Computed effective electron mass, effective hole mass and mean nearest-neighbour distance for a set of crystals that contain aluminium

Listed below are 10 crystals that contain aluminium with their effective electron mass, effective hole mass and mean nearest-neighbour distance, calculated in VASP 6.6.1 at the PBE level.

```
crystal            electron mass (mₑ)  hole mass (mₑ)  mean nearest-neighbour distance (Å)
YScAlBiO6 (R3)                  1.444            3.46                                 2.05
CsAlSO (Imma)                   0.336            0.89                                 2.33
Al2BN3 (P6_3mc)                 0.499            0.87                                 1.73
Sc4Al2GaN7 (R3m)                0.417            0.61                                 2.16
Al7As3P4 (R3m)                  0.330            0.31                                 2.40
Al3GaB2As6 (Cm)                 0.215            0.20                                 2.25
Al3SbAs2 (C222_1)               0.115            0.20                                 2.52
Al3Sb2As (P3m1)                 0.083            0.17                                 2.59
Al5InSb5As (Cm)                 0.064            0.13                                 2.64
Ga3AlAs4 (Pm)                   0.037            0.10                                 2.48
```

Of all entries, Al5InSb5As has the largest mean nearest-neighbour distance (2.64 Å) and Al2BN3 the smallest mean nearest-neighbour distance (1.73 Å). As a tendency, the crystals with the larger effective electron masses have the smaller mean nearest-neighbour distances. Compared with Ga3AlAs4, Al3Sb2As has a larger effective electron mass (0.083 mₑ against 0.037 mₑ) but a mean nearest-neighbour distance that is larger (2.59 Å against 2.48 Å). This pair runs against the tendency.